## Data set of lattice parameter b and lattice parameter c for crystals of space group P-1 that contain oxygen

Here you will find calculated values of the lattice parameter b and lattice parameter c for 7 crystals of space group P-1 that contain oxygen. The calculations were done with LDA in SIESTA.

| crystal | b (Å) | c (Å) |
|---|---|---|
| ZnSn3O4 | 5.9025 | 7.9206 |
| Sn5PbO8 | 5.8860 | 7.9965 |
| Zn3CdSe4O12 | 5.8568 | 7.5017 |
| Zr2HfTiO8 | 5.6658 | 5.6666 |
| HfSiGePbO8 | 5.4738 | 5.4760 |
| Hf2SiGeO8 | 5.3384 | 5.3632 |
| HfSi2GeO8 | 5.1792 | 5.1768 |

Sn5PbO8 has the largest lattice parameter c in this set, 7.9965 Å, while HfSi2GeO8 has the smallest, 5.1768 Å. The lattice parameter b and the lattice parameter c tend to go together in this table: a larger lattice parameter b usually comes with a larger lattice parameter c. ZnSn3O4 and Sn5PbO8 go against this tendency. The lattice parameter b of ZnSn3O4 (5.9025 Å) is larger than that of Sn5PbO8 (5.8860 Å), yet its lattice parameter c (7.9206 Å) is smaller than the lattice parameter c of Sn5PbO8 (7.9965 Å). Averaged over the 4 crystals that contain hafnium, the lattice parameter c is 5.4207 Å. For the remaining crystals the mean is 7.8063 Å.